This entry collects net spin moment per atom and degree of spin polarisation near the Fermi level of 17 crystals that contain nickel, each obtained with r2SCAN in VASP 6.6.1.

```
crystal          structure  net moment per atom (μB)  degree of spin polarisation (%)
Fe2NiPtB4               Pm                     0.478                             7.30
CoNi2Mo              F-43m                     0.453                             7.33
NiPt2Ru            Heusler                     0.712                            13.22
CoNiSn2               Pmma                     0.269                            22.74
Al2Ni2Cu3Pt3            Pm                     0.159                            27.61
Fe2CoNi3Pt2           Pmmm                     1.422                            28.49
Al2CoNi            Heusler                     0.314                            38.69
Sr3Ni2O5              Immm                     0.078                            39.27
FeNi2Sb            Heusler                     0.904                            42.65
CoNi2Cu2               R3m                     0.584                            59.69
SrNiO2              P4/mmm                     0.251                            62.72
CeAl2Ni               Cmcm                     0.205                            69.35
CoNi2Pd              F-43m                     0.917                            73.00
Ni3Pd           Cu3Au type                     0.674                            77.79
Mn2FeNiO6               R3                     1.200                            92.74
DyNiSb        half-Heusler                     1.655                            97.16
NiBiO3                 R3m                     0.200                            98.85
```

Among these crystals, the largest net spin moment per atom belongs to DyNiSb and the smallest net spin moment per atom to Sr3Ni2O5. Knowing the net spin moment per atom of a crystal here says little about its degree of spin polarisation near the Fermi level. The 4 crystals that contain iron have a mean net spin moment per atom of 1.001 μB, the others one of 0.498 μB.